Elastic constant C11, Young's modulus and effective electron mass of crystals of four elements

The elastic constant C11, Young's modulus and effective electron mass given below were computed for 13 crystals of four elements at the PBE+D3 level, with CP2K 2026.2 used for all runs.

| crystal | C11 (GPa) | Young's modulus (GPa) | electron mass (mₑ) |
|---|---|---|---|
| Ag2PbAsI (P3m1) | 49.48 | 18.9 | 0.128 |
| Cs2AgSbBr6 (Fm-3m) | 44.33 | 30.2 | 0.265 |
| LiAgBrCl (P4/mmm) | 57.07 | 36.3 | 0.279 |
| AlIn2AsP2 (P3m1) | 113.58 | 83.2 | 0.058 |
| SrLi4Se2I2 (P4/mmm) | 43.07 | 29.7 | 0.474 |
| AlInCu2Te4 (I-4) | 72.53 | 54.4 | 0.052 |
| BaLi4Se2I2 (P4/mmm) | 43.74 | 26.3 | 0.460 |
| CaLi4Se2I2 (P4/mmm) | 40.15 | 31.0 | 0.574 |
| Li4PbSe2I2 (P4/mmm) | 41.60 | 29.6 | 0.249 |
| AlGa2As2P (I-4m2) | 138.49 | 109.6 | 0.075 |
| AlBAsN (P-6m2) | 375.85 | 107.1 | 0.244 |
| LiIn2AgTe4 (I-4) | 44.86 | 34.2 | 0.093 |
| LiIn2AgSe4 (I-4) | 51.49 | 36.1 | 0.112 |

Elastic constant C11 and effective electron mass run roughly against each other: the crystals with a higher elastic constant C11 mostly have a smaller effective electron mass. An exception is found for LiAgBrCl and LiIn2AgTe4: LiAgBrCl has the higher elastic constant C11 of the two (57.07 GPa against 44.86 GPa), yet its effective electron mass is larger (0.279 mₑ against 0.093 mₑ). The mean effective electron mass is 0.377 mₑ for the 5 crystals that contain iodine and 0.147 mₑ for all others in the table.